## Calculated mean nearest-neighbour distance and minimum direct gap for films with (100) faces

We ran PBEsol calculations in the unnamed code for 6 films with (100) faces, and the table gives their mean nearest-neighbour distance and minimum direct gap.

```
crystal        crystal structure    film  mean nearest-neighbour distance (Å)  minimum direct gap (eV)
SrCl2(100)                  Pnnm   9.9 Å                               2.8177                    5.062
K2Na3Cl5(100)             I4/mmm   6.3 Å                               2.8283                    4.086
LaScO3(100)                 Pnma  11.5 Å                               2.1108                    3.734
Ba2Cu2O3(100)               C2/m  19.4 Å                               1.9737                    1.882
Ag2S3(100)                  Fdd2  12.0 Å                               2.2137                    0.966
Ca2PtO4(100)                Pbam  11.4 Å                               2.0864                    0.611
```

K2Na3Cl5(100) tops the table in mean nearest-neighbour distance with 2.8283 Å, while Ba2Cu2O3(100) comes last with 1.9737 Å. In most pairs, the crystal with the larger mean nearest-neighbour distance also has the larger minimum direct gap. An exception appears with K2Na3Cl5(100) (mean nearest-neighbour distance 2.8283 Å, minimum direct gap 4.086 eV) and SrCl2(100) (mean nearest-neighbour distance 2.8177 Å, minimum direct gap 5.062 eV): the crystal with the larger mean nearest-neighbour distance, K2Na3Cl5(100), has the smaller minimum direct gap.